### Crystals of space group R3m that contain bismuth and their bulk modulus, elastic constant C44 and maximum zone-centre phonon frequency without LO shift

This page gathers bulk modulus, elastic constant C44 and maximum zone-centre phonon frequency without LO shift for 11 crystals of space group R3m that contain bismuth. None of these numbers are measured. They come from PET-OMAD-S calculations run in UPET.

```
crystal	bulk modulus (GPa)	C44 (GPa)	max. phonon at Γ, no LO shift (cm⁻¹)
LuYBiAs	60.90	49.4	168
Lu2Pt2BiSb	100.03	49.1	149
LuScBiSb	55.69	45.1	216
LuScPt2Bi2	99.58	43.4	215
ZnSiBiAs	49.33	15.5	405
Li4Ag2PbBi	43.54	15.1	310
AlGa3Bi4	39.97	14.6	277
Ga4CdBi4S	42.29	14.3	304
In3Au2Bi	65.37	12.6	125
Tl3BiSe3	22.80	8.6	161
CdSnBiP	39.71	5.4	298
```

If you compare pairs of crystals, the one with the higher bulk modulus mostly also has the higher elastic constant C44. Compare In3Au2Bi with ZnSiBiAs: In3Au2Bi has a higher bulk modulus (65.37 GPa versus 49.33 GPa), and still its elastic constant C44 of 12.6 GPa is lower than the 15.5 GPa of ZnSiBiAs. A further counterexample: LuScPt2Bi2 has a higher bulk modulus than LuYBiAs (99.58 GPa and 60.90 GPa), yet the elastic constant C44 of LuScPt2Bi2 is lower, at 43.4 GPa against 49.4 GPa for LuYBiAs. Among these crystals, Lu2Pt2BiSb has the highest bulk modulus (100.03 GPa) and Tl3BiSe3 the lowest (22.80 GPa).